### Computed minimum direct gaps of selected crystals of four elements

We calculated the minimum direct gaps of 16 crystals of four elements with TPSS, using VASP. The results are collected in the table. Structural relaxation was done beforehand, with PBE. The mean atomic mass column needs no calculation, since it follows from the formula alone.

| crystal | structure | mean atomic mass (u) | minimum direct gap (eV) |
|---|---|---|---|
| ZrTiGe4O12 | C2 | 35 | 3.399 |
| LaAl2BiO6 | I-42m | 50 | 2.650 |
| Mg2SiSn2O8 | C2/m | 34 | 2.587 |
| Ba2ZrTiO6 | Fm-3m | 51 | 2.418 |
| Li16Sb2N8O | R-3 | 18 | 2.407 |
| BaSrTi2O6 | Amm2 | 42 | 2.315 |
| Al2GaAs2P | Imm2 | 51 | 1.756 |
| Li2NbBiO6 | R3 | 41 | 1.627 |
| LaIn2BO6 | R32 | 48 | 1.316 |
| TiAl2PbO6 | R32 | 41 | 1.265 |
| Si2GeSn3N8 | C2 | 43 | 1.047 |
| BaPbPI | Pmm2 | 126 | 0.990 |
| ScAlGa2N4 | P4mm | 33 | 0.945 |
| MgZn2CdO4 | P-42m | 41 | 0.843 |
| Y2ScAlN4 | P4mm | 38 | 0.275 |
| Nb2RuWO8 | Cmm2 | 50 | 0.258 |

Knowing the minimum direct gap of a crystal in this table tells little about its mean atomic mass. The mean minimum direct gap is 2.349 eV for the 4 crystals that contain titanium and 1.392 eV for all others.